The table below lists 13 point defects in crystals that contain magnesium with their change in volume per atom and distance to the site's neighbours. All values were calculated with PET-OMat-S in UPET 0.3.1.

| crystal | crystal structure | defect | change in volume (%) | mean distance to neighbours (Å) |
|---|---|---|---|---|
| YMgAg | P-62m | Cu-doped, cell of 27 atoms | -1.09 | 2.9909 |
| MgTe | wurtzite | 12.5% Li | -1.04 | 2.7451 |
| MgZnW2O8 | P2 | V-doped, cell of 48 atoms | -0.75 | 1.9525 |
| MgZn3O4 | P-43m | 16.7% Cu | -0.62 | 2.0039 |
| MgZnCdO3 | P3m1 | Cu-doped, cell of 24 atoms | 0.14 | 2.1980 |
| Mg6TeSeS4 | P3 | 5.56% Ag | 0.49 | 2.5897 |
| Mg2CdSnSe4 | P4/mmm | 6.25% Cl | 0.72 | 2.9388 |
| MgS | P6_3mc | Ag-doped, cell of 32 atoms | 0.76 | 2.5552 |
| Mg2Cd2SeS3 | Cmmm | Sb-doped, −1% biaxial strain in the (010) plane, cell of 32 atoms | 1.05 | 2.8374 |
| MgPbO3 | R3c | 12.5% Ag | 1.84 | 2.2590 |
| Mg4ZnO5 | R-3m | Au-doped, cell of 40 atoms | 2.57 | 2.2921 |
| Mg2BiAsO6 | Cmcm | 4.17% P | 2.93 | 2.2234 |
| Mg5ZnO6 | C2/m | 6.67% Au | 3.26 | 2.2941 |

- Among these crystals, Cu-doped YMgAg has the largest distance to the site's neighbours (2.9909 Å) and V-doped MgZnW2O8 the smallest (1.9525 Å).
- We do not see any clear link between change in volume per atom and distance to the site's neighbours for these crystals.
- The 7 crystals that contain oxygen have a mean distance to the site's neighbours of 2.1747 Å. For the others the mean is 2.7762 Å.